Calculated bulk modulus, Poisson's ratio, transverse speed of sound and Young's modulus of crystals of two elements

The values below are calculated, not measured. They give the bulk modulus, Poisson's ratio, transverse speed of sound and Young's modulus of 12 crystals of two elements, from PBEsol runs in VASP 6.6.1.

| crystal | structure | bulk modulus (GPa) | Poisson's ratio | transverse speed of sound (km/s) | Young's modulus (GPa) |
|---|---|---|---|---|---|
| TaW | Cmmm | 263 | 0.360 | 2.11 | 221.9 |
| HfGe | rock salt | 127 | 0.318 | 2.20 | 138.2 |
| LiPd7 | Fm-3m | 177 | 0.350 | 2.32 | 159.4 |
| PtAs2 | C2/c | 104 | 0.282 | 2.33 | 135.3 |
| Ca3Al | Fm-3m | 28 | 0.262 | 2.80 | 40.2 |
| EuO | rock salt | 114 | 0.239 | 2.81 | 179.3 |
| Mg2Ge | P4/nmm | 53 | 0.259 | 3.03 | 76.5 |
| FeCo | Cmmm | 219 | 0.307 | 3.33 | 253.8 |
| AlNi | C2/m | 164 | 0.296 | 3.61 | 201.5 |
| Si3C | P-3m1 | 110 | 0.258 | 4.81 | 160.1 |
| Si7C | P-43m | 110 | 0.237 | 5.27 | 173.2 |
| GeC7 | P-43m | 336 | 0.137 | 8.36 | 730.1 |

As a rule, the Poisson's ratio is lower where the transverse speed of sound is higher. The rule does not always hold. Ca3Al and FeCo are a counterexample. With 3.33 km/s against 2.80 km/s, FeCo has the higher transverse speed of sound. But its Poisson's ratio is higher: 0.307, against 0.262 for Ca3Al. A further case does not fit either. For AlNi the transverse speed of sound is 3.61 km/s, and for EuO it is 2.81 km/s. The transverse speed of sound of AlNi is therefore higher. Its Poisson's ratio, however, is higher: 0.296 for AlNi and 0.239 for EuO. The Poisson's ratio ranges from 0.137 for GeC7 to 0.360 for TaW.